This section collects density, minimum direct gap, formation energy and mean nearest-neighbour distance for 10 crystals of space group Fm-3m. The values are results of PBEsol calculations carried out with GPAW 26.7.0.

| crystal | density (g/cm³) | minimum direct gap (eV) | formation energy (eV/atom) | mean nearest-neighbour distance (Å) |
|---|---|---|---|---|
| K2YCuI6 | 4.28 | 2.20 | −1.2836 | 3.074 |
| Cs3BiCl6 | 3.37 | 3.82 | −1.6517 | 3.031 |
| Rb2TlSbCl6 | 3.44 | 1.08 | −1.3710 | 2.916 |
| Rb2TiCl6 | 2.98 | 2.13 | −1.8971 | 2.595 |
| CaLi6Cl8 | 2.18 | 5.94 | −1.9733 | 2.595 |
| TiSnBr6 | 3.44 | 1.26 | −1.0549 | 2.547 |
| Na3YF6 | 2.81 | 5.26 | −3.1267 | 2.319 |
| Sr2TaInO6 | 6.93 | 4.26 | −2.7109 | 2.168 |
| Sr2ZnWO6 | 6.94 | 3.09 | −2.5132 | 2.105 |
| TiSnF6 | 3.04 | 2.50 | −2.9622 | 1.940 |

There is a general tendency for the mean nearest-neighbour distance to be larger in crystals whose formation energy is higher. An exception is found in TiSnBr6 and Cs3BiCl6. The formation energy is −1.0549 eV/atom for TiSnBr6 and −1.6517 eV/atom for Cs3BiCl6, so TiSnBr6 has the higher formation energy, while its mean nearest-neighbour distance, 2.547 Å, is smaller than that of Cs3BiCl6, 3.031 Å. The mean nearest-neighbour distance ranges from 1.940 Å for TiSnF6 to 3.074 Å for K2YCuI6.